Minimum optical phonon frequency, minimum direct gap, static permittivity and mean nearest-neighbour distance for a set of crystals that contain oxygen

I calculated the minimum optical phonon frequency, minimum direct gap, static permittivity and mean nearest-neighbour distance of 6 crystals that contain oxygen with RPBE in the unnamed plane-wave code, and the results are in the table below.

| crystal | structure | min. optical phonon at Γ (cm⁻¹) | minimum direct gap (eV) | static relative permittivity | mean nearest-neighbour distance (Å) |
|---|---|---|---|---|---|
| CaSO4 | F-43m | -37.72 | 4.766 | 3.56 | 1.6176 |
| ZrO2 | Pca2_1 | 111.25 | 4.050 | 32.21 | 2.0779 |
| ZrO2 | I4_1/amd | 130.95 | 4.098 | 18.63 | 2.0959 |
| LiAlO2 | R-3m | 218.67 | 6.072 | 13.54 | 1.9962 |
| BaTiO3 | R3m | 136.61 | 3.397 | 26.97 | 2.0482 |
| ZrO2 | P4_2/mnm | 108.89 | 3.580 | 51.16 | 2.1264 |

The smallest mean nearest-neighbour distance belongs to CaSO4, at 1.6176 Å. The largest belongs to ZrO2 (P4_2/mnm), at 2.1264 Å. On the whole, the static permittivity tends to be higher where the mean nearest-neighbour distance is larger. Compare ZrO2 (I4_1/amd) and ZrO2 (Pca2_1): the mean nearest-neighbour distance is larger for ZrO2 (I4_1/amd) (2.0959 Å, against 2.0779 Å), but the static permittivity is lower (18.63, against 32.21).

You will see some negative values among the phonon frequencies. These are how imaginary frequencies are written here, and an imaginary frequency tells us the structure is not stable as given.